# Electron affinity, band gap and surface energy of films with (10-11) faces

The numbers in this table are calculated, not measured: electron affinity, band gap and surface energy for 7 films with (10-11) faces, from r2SCAN runs in VASP.

```
crystal          crystal structure    film  electron affinity (eV)  band gap (eV)  surface energy (J/m²)
MgAl2C2(10-11)               P-3m1   5.2 Å                     2.1          1.546                   1.61
KSbO3(10-11)                   R-3   4.5 Å                     2.8          3.134                   0.65
CaZn2P2(10-11)               P-3m1   6.1 Å                     3.8          1.222                   1.04
CaMg2Sb2(10-11)              P-3m1  10.6 Å                     3.9          1.265                   0.81
TiFeO3(10-11)                  R-3   8.3 Å                     3.9          0.194                   1.29
TiO2(10-11)                 P6_222   7.8 Å                     4.4          3.841                   0.31
B(10-11)                      R-3m   4.0 Å                     5.1          0.176                   2.38
```

TiO2(10-11) comes out with the largest band gap, 3.841 eV. The smallest band gap belongs to B(10-11), at 0.176 eV. Roughly speaking, surface energy runs against band gap: a larger band gap mostly goes with a lower surface energy. Compare MgAl2C2(10-11) with CaZn2P2(10-11): band gap is 1.546 eV and 1.222 eV, surface energy is 1.61 J/m² and 1.04 J/m². So MgAl2C2(10-11) has the larger band gap but the higher surface energy. If we group the 3 crystals that contain oxygen on their own, their band gap averages 2.390 eV. The others average 1.052 eV.